# Crystals that contain tellurium: calculated band gaps

For 8 crystals that contain tellurium, the band gaps were calculated with rev-vdW-DF2 in Quantum ESPRESSO and are given in the table. The mean atomic mass follows from the chemical formula alone.

| crystal | structure | band gap (eV) | mean atomic mass (u) |
|---|---|---|---|
| Cd4SnTe4Se | P4mm | 0.000 | 115.77 |
| CdGe2SnTe5 | P3m1 | 0.000 | 112.71 |
| W3MoTe2Se6 | Pm | 0.820 | 114.71 |
| ZnSnPbTe3 | P3m1 | 0.000 | 129.01 |
| WMo3Te2Se6 | P3m1 | 0.672 | 100.06 |
| As4Te3 | R-3m | 0.000 | 97.50 |
| WMo2Te6 | P3m1 | 0.777 | 126.82 |
| Pb2SbAsTe5 | P3m1 | 0.253 | 138.79 |

- Cd4SnTe4Se and W3MoTe2Se6 have nearly the same mean atomic mass (115.77 u and 114.71 u) but clearly different band gaps (0.000 eV and 0.820 eV).
- Sorting by the mean atomic mass gives no clear order in the band gap.
- Crystals that contain molybdenum, 3 in number, have a mean band gap of 0.756 eV, while the rest average 0.051 eV.